Table of density and mean nearest-neighbour distance for crystals of four elements

For 15 crystals of four elements, the table gives the density and mean nearest-neighbour distance as calculated with rev-vdW-DF2 in VASP 6.6.1. The column of mean atomic mass is derived from the formula rather than calculated.

```
crystal      structure  mean atomic mass (u)  density (g/cm³)  mean nearest-neighbour distance (Å)
Si4GeSnC4          R3m                 35.17             4.35                               1.9861
TiMnBr2O2         Pmm2                 49.10             4.37                               2.1754
TiSn4Se2S8        P3m1                 62.48             4.53                               2.5839
La2BeSb2Te       P-6m2                109.66             4.77                               2.7557
Sb3AsSeS2           Cm                 83.33             5.06                               2.4434
Ti2TaVSi8         C222                 46.03             5.51                               2.5130
TiSnTe2Se2          Pm                 96.62             5.91                               2.6679
InBiSb6Te12         Pm                129.28             6.54                               3.0408
SnPbSeS             Pm                109.24             6.73                               2.7488
Bi2Sb2Te5S          Cm                133.15             6.83                               2.9967
NbPtTe2Se2        P2/m                116.85             7.70                               2.6409
WMoP2I2          P-6m2                 99.26             7.98                               2.6268
ReW3Se3S5         P3m1                 94.58             8.35                               2.4461
Pt4Te6SeS         P3m1                138.08             9.42                               2.6798
Ta3Ge2Pb3C4       P3m1                113.15             9.52                               2.2236
```

In the table, the largest mean nearest-neighbour distance belongs to InBiSb6Te12 (3.0408 Å) and the smallest mean nearest-neighbour distance to Si4GeSnC4 (1.9861 Å). Where the mean atomic mass is higher, the mean nearest-neighbour distance is mostly larger too. A counterexample is Ta3Ge2Pb3C4, whose mean atomic mass of 113.15 u is higher than the 62.48 u of TiSn4Se2S8, while its mean nearest-neighbour distance, 2.2236 Å, is smaller than the 2.5839 Å found for TiSn4Se2S8.